Table of volume per atom and formation energy for crystals that contain lead

This table collects calculated volume per atom and formation energy for 8 crystals that contain lead. The method throughout is PET-MAD-S 1.6, and the program is UPET. The mean atomic mass is given from the formula of each crystal. No calculation of the structure enters it.

```
crystal,volume per atom (Å³),mean atomic mass (u),formation energy (eV/atom)
In2Pb (antifluorite),33.026,145.6,0.100
SnPb2Se3 (P-3m1),28.939,128.3,-0.594
HgPbTeS (P4/mmm),28.235,141.9,-0.326
PbSe2 (I4/mcm),27.409,121.7,-0.414
CdPbSe2 (R3m),33.748,119.4,-0.587
BaTi2PbS6 (P4/mmm),21.976,63.3,-1.487
GeSn5Pb4 (Imm2),36.556,149.5,0.122
Sn4PbTe4Se (I4mm),32.227,127.1,-0.341
```

Broadly, the formation energy follows the mean atomic mass: a higher mean atomic mass mostly goes with a higher formation energy. SnPb2Se3 and PbSe2 show an exception. The mean atomic mass is higher for SnPb2Se3 (128.3 u, against 121.7 u for PbSe2), yet the formation energy of SnPb2Se3 is lower: −0.594 eV/atom against −0.414 eV/atom.

The calculations say nothing about whether each of these crystals can actually be made, and some of them exist only on paper.